## The minimum direct gaps of crystals that contain zirconium

Here the calculated minimum direct gaps are shown for 12 crystals that contain zirconium. The values come from r2SCAN+rVV10 calculations carried out in VASP. Before these calculations, the structures had been relaxed with a different method, PBE. No calculation is involved in the mean atomic mass, which is obtained from the formula.

```
crystal,structure,minimum direct gap (eV),mean atomic mass (u)
Zr3HfSe8,P-42m,0.807,90.3
ZrSnPb2O6,P4mm,2.955,72.0
BaSrZr2O6,P4/mmm,4.039,50.3
Zr3HfO8,Pmm2,4.742,48.3
SrZrO3,Imma,4.185,45.4
Zr5SiN8,R-3m,1.278,42.6
Sr2ZrTiO6,P4mm,2.670,41.0
Sr2ZrTiO6,I4/m,3.019,41.0
MgZrN2,R-3m,2.476,35.9
ZrTiO4,P2_1,3.010,33.8
ZrCdB2O6,R-3,4.872,32.1
ZrTi2SiO8,P-1,1.830,28.6
```

At 4.872 eV, the minimum direct gap of ZrCdB2O6 is the largest in this set, while Zr3HfSe8 has the smallest minimum direct gap, 0.807 eV. The values in the table do not show any clear tendency linking the mean atomic mass with the minimum direct gap. If only the 9 crystals that contain oxygen are considered, the mean minimum direct gap is 3.480 eV. The remaining crystals give a mean of 1.520 eV.